### Point defects in crystals that contain hafnium: outward shift of the neighbours and maximum shift of a host atom

This table covers 19 point defects in crystals that contain hafnium. Its columns give the outward shift of the neighbours and maximum shift of a host atom. The numbers come from r2SCAN+D3(BJ) calculations run in VASP.

\begin{tabular}{lrrrr}
\hline
crystal & crystal structure & defect & mean outward shift of neighbours (Å) & max. shift of a host atom (Å) \\
\hline
HfTe2 & CdI2 type & Te vacancy, cell of 26 atoms & 0.343 & 0.3 \\
ZrHf3Se3S5 & Pm & Se vacancy (site 3 of 3), cell of 35 atoms & 0.335 & 0.4 \\
HfSeS & P3m1 & Se vacancy, cell of 26 atoms & 0.305 & 0.3 \\
Hf4TiSe10 & P-3m1 & Se vacancy (site 1 of 5), cell of 44 atoms & 0.305 & 0.3 \\
HfSiTe & P4/nmm & Te-on-Si antisite, cell of 24 atoms & 0.102 & 0.1 \\
Hf2TeSe2S & P3m1 & Hf vacancy (next to 3 Se and 3 Te), cell of 23 atoms & 0.102 & 0.4 \\
ZrHfSe2S2 & P-3m1 & S vacancy, cell of 23 atoms & 0.082 & 0.1 \\
HfTeS2 & P2\_1/m & Hf vacancy, cell of 31 atoms & 0.080 & 0.5 \\
ZrHfSeS3 & P3m1 & S vacancy (site 1 of 3), cell of 23 atoms & 0.080 & 0.1 \\
HfSe2 & CdI2 type & Hf vacancy, cell of 26 atoms & 0.078 & 1.0 \\
Hf2SnS6 & P-3m1 & S vacancy (site 1 of 3), cell of 35 atoms & 0.068 & 0.1 \\
ZrHfNbS6 & P3m1 & Zr-on-Nb antisite, cell of 36 atoms & 0.053 & 0.1 \\
HfTiSe4 & P-3m1 & Ti vacancy, cell of 23 atoms & 0.023 & 0.1 \\
Zr2HfTaSe8 & P2/m & Se vacancy (next to 2 Hf and 1 Zr), cell of 23 atoms & 0.010 & 0.1 \\
HfPtSnSe6 & P3m1 & Hf vacancy, cell of 35 atoms & -0.008 & 0.2 \\
Hf3TiS8 & P2/m & Hf vacancy (site 3 of 3), cell of 23 atoms & -0.018 & 0.0 \\
Hf2TiS6 & C2/m & Hf vacancy, cell of 26 atoms & -0.074 & 0.2 \\
HfSnS4 & P3m1 & Sn vacancy, cell of 23 atoms & -0.251 & 1.3 \\
HfPtS4 & C2/m & Hf vacancy, cell of 35 atoms & -0.380 & 0.8 \\
\hline
\end{tabular}

Which crystal has the largest outward shift of the neighbours? The answer is the Te vacancy in HfTe2, with 0.343 Å. The smallest outward shift of the neighbours is found for the Hf vacancy in HfPtS4, with -0.380 Å. The maximum shift of a host atom and the outward shift of the neighbours do not follow each other in any clear way. Knowing one does not tell you the other in this table.